# Calculated mean nearest-neighbour distance and effective electron mass for crystals that contain carbon

Below are the mean nearest-neighbour distance and effective electron mass of 6 crystals that contain carbon. None of these numbers are measured. They come from r2SCAN+D3(BJ) calculations done in the unnamed code.

| crystal | mean nearest-neighbour distance (Å) | electron mass (mₑ) |
|---|---|---|
| HC (Pbca) | 1.0830 | 1.68 |
| SiH9C3Cl (P2_1/m) | 1.2182 | 0.54 |
| H3C4S2NO (P-1) | 1.2939 | 0.99 |
| CF4 (C2/c) | 1.3238 | 0.67 |
| CaMgC2O6 (R-3) | 1.4714 | 1.71 |
| CaCdC2O6 (R-3) | 1.4922 | 0.82 |

In this table there is no clear relation between the effective electron mass and the mean nearest-neighbour distance.